### Crystals that contain antimony: mean nearest-neighbour distance and density

The table lists the mean nearest-neighbour distance and density of 11 crystals that contain antimony, calculated with MACE-MPA-0+D3(BJ) in MACE. The mean atomic mass is taken from the formula rather than from the calculations.

| crystal | structure | mean nearest-neighbour distance (Å) | density (g/cm³) | mean atomic mass (u) |
|---|---|---|---|---|
| K2Hg2SbP | P-6m2 | 2.9587 | 5.8 | 105.4 |
| InCdSbS | R3m | 2.6203 | 5.3 | 95.3 |
| ScGaIn2Sb4 | P3m1 | 2.7596 | 5.2 | 103.9 |
| TaSbO5 | Amm2 | 1.9400 | 6.5 | 54.7 |
| Al5InSb6 | P3m1 | 2.6671 | 4.6 | 81.7 |
| Sb2Se2O | P4/nmm | 2.5265 | 6.3 | 83.5 |
| AlGa3SbAs3 | R3m | 2.4842 | 5.0 | 72.8 |
| CuSbPCl | P3m1 | 2.5090 | 5.3 | 62.9 |
| AlGa2InSbP3 | Pm | 2.4184 | 4.4 | 62.0 |
| Bi3SbTe4Se2 | Pm | 2.9942 | 7.4 | 141.7 |
| Ti2Co2SbAs | P-4m2 | 2.4629 | 7.3 | 68.4 |

Bi3SbTe4Se2 has the largest mean nearest-neighbour distance, 2.9942 Å, while TaSbO5 has the smallest, 1.9400 Å. The mean atomic mass and the mean nearest-neighbour distance tend to rise together: a higher mean atomic mass usually goes with a larger mean nearest-neighbour distance. InCdSbS departs from this pattern relative to Al5InSb6. Its mean atomic mass is higher, 95.3 u against 81.7 u, while its mean nearest-neighbour distance is smaller, 2.6203 Å against 2.6671 Å.